Films that contain oxygen: electron affinity, ionisation energy and band gap

For 16 films that contain oxygen we calculated electron affinity, ionisation energy and band gap with HSE06, using VASP 6.6.1, and collected the results in the table. The crystal structures had been relaxed with PBE before these calculations.

| crystal | crystal structure | film | electron affinity (eV) | ionisation energy (eV) | band gap (eV) |
|---|---|---|---|---|---|
| Cs2O(11-20) | R-3m | 4.3 Å | 1.169 | 2.7 | 1.48 |
| CdSO4(100) | Pmn2_1 | 13.2 Å | 4.271 | 8.9 | 4.64 |
| La2TeO2(101) | I4/mmm | 7.9 Å | 1.092 | 3.2 | 2.09 |
| SnSiO4(100) | I-4 | 8.0 Å | 4.941 | 9.7 | 4.74 |
| Pb2ClOF(110) | Cmme | 10.6 Å | 2.605 | 6.4 | 3.75 |
| GeO2(0001) | P3_121 | 9.6 Å | 4.480 | 9.6 | 5.13 |
| TiSiO4(100) | Cmmm | 9.4 Å | 6.487 | 8.6 | 2.09 |
| LaLuO3(11-20) | P3m1 | 7.5 Å | 1.196 | 5.1 | 3.92 |
| CdO(110) | zinc blende | 14.6 Å | 5.194 | 6.5 | 1.35 |
| Cu3AuSO(11-20) | R3m | 13.1 Å | 3.777 | 6.0 | 2.17 |
| GeSnO4(010) | Cmmm | 13.3 Å | 6.353 | 8.6 | 2.23 |
| TiO2(100) | C2/m | 11.7 Å | 4.233 | 8.6 | 4.32 |
| KCaCO3F(11-20) | P-6m2 | 7.7 Å | 1.597 | 7.0 | 5.37 |
| MgZnO2(11-20) | R-3m | 9.1 Å | 3.309 | 5.9 | 2.57 |
| SrBiBrO2(100) | Cmcm | 5.9 Å | 3.547 | 7.1 | 3.57 |
| SnO2(100) | rutile | 9.7 Å | 6.329 | 9.2 | 2.88 |

The highest ionisation energy in the table belongs to SnSiO4(100), at 9.7 eV. At the other end is Cs2O(11-20), with 2.7 eV. The ionisation energy and the electron affinity tend to rise together: a higher ionisation energy usually comes with a larger electron affinity.

An exception appears with SnSiO4(100) (ionisation energy 9.7 eV, electron affinity 4.941 eV) and TiSiO4(100) (ionisation energy 8.6 eV, electron affinity 6.487 eV): the crystal with the higher ionisation energy, SnSiO4(100), has the smaller electron affinity. The same happens for GeO2(0001) and GeSnO4(010). Although GeO2(0001) has the higher ionisation energy of the two (9.6 eV for GeO2(0001), 8.6 eV for GeSnO4(010)), its electron affinity is smaller, with 4.480 eV against 6.353 eV for GeSnO4(010). Averaged over the 3 crystals that contain tin, the ionisation energy is 9.2 eV, against 6.6 eV for the rest.